Calculated quantities: mean nearest-neighbour distance, density, band gap and formation energy. Set: 11 crystals that contain sulfur. Method: revTPSS. Program: VASP.

| crystal | structure | mean nearest-neighbour distance (Å) | density (g/cm³) | band gap (eV) | formation energy (eV/atom) |
|---|---|---|---|---|---|
| Mg4Se3S | R3m | 2.533 | 2.97 | 2.9 | -1.351 |
| Ga2TeS2 | I4_1md | 2.354 | 4.28 | 2.2 | -0.580 |
| SrCaTeS | R3m | 3.028 | 4.00 | 1.6 | -1.985 |
| RbNaS3 | Cmc2_1 | 2.508 | 2.38 | 1.5 | -0.788 |
| ScInB2S6 | R-3 | 1.974 | 3.19 | 1.4 | -0.765 |
| NaLiS2 | P6_3/mmc | 2.442 | 1.99 | 1.1 | -0.950 |
| Pb3Te2S | P-3m1 | 3.116 | 8.05 | 0.6 | -0.436 |
| Hg3TeSeS | Imm2 | 2.678 | 7.60 | 0.0 | -0.096 |
| MnCoS | half-Heusler | 2.328 | 6.24 | 0.0 | -0.033 |
| SnPbTeS | P4/mmm | 3.075 | 6.81 | 0.0 | -0.326 |
| Ge4TeSe2S | P4/mmm | 2.747 | 5.59 | 0.0 | -0.176 |

On the whole, formation energy decreases as band gap increases. Entries with a larger band gap mostly show a lower formation energy. Compare Ga2TeS2 (band gap 2.2 eV, formation energy -0.580 eV/atom) with NaLiS2 (band gap 1.1 eV, formation energy -0.950 eV/atom). Here the crystal with the larger band gap has the higher formation energy.